We calculated mean nearest-neighbour distance and density for 21 crystals of three elements. The method was vdW-DF-C09 and the program was SIESTA. The results are collected in the table below. Unlike the other columns, the mean atomic mass was not computed. It is simply read off from the formula.

| crystal | structure | mean nearest-neighbour distance (Å) | mean atomic mass (u) | density (g/cm³) |
|---|---|---|---|---|
| HfGaAu | P-6m2 | 2.7024 | 148.4 | 13.978 |
| LaGaAu | P6_3/mmc | 2.8636 | 135.2 | 9.815 |
| LuMnRh2 | Heusler | 2.7380 | 108.9 | 11.447 |
| Cd3SbAs | Pm-3m | 2.7868 | 106.8 | 6.502 |
| Zr3Ti3Hg2 | R32 | 2.7294 | 102.3 | 9.025 |
| Ga2TeSe | R3m | 2.5249 | 86.5 | 5.201 |
| Zr2Hf3N5 | R-3m | 2.2527 | 78.8 | 11.179 |
| Mo2Se3S | P3m1 | 2.4983 | 76.8 | 6.576 |
| BaSnO2 | P4/nmm | 2.4227 | 72.0 | 6.264 |
| Sc2Ge2Se5 | P-3m1 | 2.7234 | 70.0 | 4.952 |
| Al3Cu2Ir | Fmm2 | 2.4278 | 66.7 | 8.039 |
| AlCuSe2 | I-42d | 2.4243 | 62.1 | 4.695 |
| Al2CuRu | Cmme | 2.5420 | 54.6 | 6.832 |
| Ni2SiGe | Pmn2_1 | 2.3125 | 54.5 | 7.136 |
| Fe2GeP | P-6m2 | 2.2958 | 53.8 | 7.109 |
| NbPCl | P-6m2 | 2.5078 | 53.1 | 4.734 |
| BaTiO3 | R3m | 2.0746 | 46.6 | 6.077 |
| GeSnO4 | Cmmm | 1.9502 | 42.6 | 6.339 |
| Ti3NiSi8 | Pm-3m | 2.3549 | 35.6 | 3.572 |
| NaNbO3 | R3c | 2.0039 | 32.8 | 4.555 |
| Na2CuF4 | P2_1/c | 2.0345 | 26.5 | 3.610 |

For the density, the two ends of the range are HfGaAu and Ti3NiSi8. HfGaAu sits at the top with 13.978 g/cm³, and Ti3NiSi8 sits at the bottom with 3.572 g/cm³. The density and the mean atomic mass tend to move together. A crystal with a higher density usually has a higher mean atomic mass as well. The tendency does not hold everywhere. Take Ni2SiGe and Ga2TeSe. The density of Ni2SiGe is 7.136 g/cm³ and that of Ga2TeSe is 5.201 g/cm³, so Ni2SiGe has the higher density. Even so, the mean atomic mass of Ni2SiGe is lower than that of Ga2TeSe, 54.5 u compared with 86.5 u. Why is Ga2TeSe less dense than Ni2SiGe when its atoms are heavier? Its atoms take up more room, with 27.62 Å³ against 12.69 Å³. Density equals mean atomic mass divided by volume per atom, and here the volume wins. Of the crystals in the table, 3 contain gallium. These have a mean density of 9.665 g/cm³. The other crystals have a mean of 6.591 g/cm³.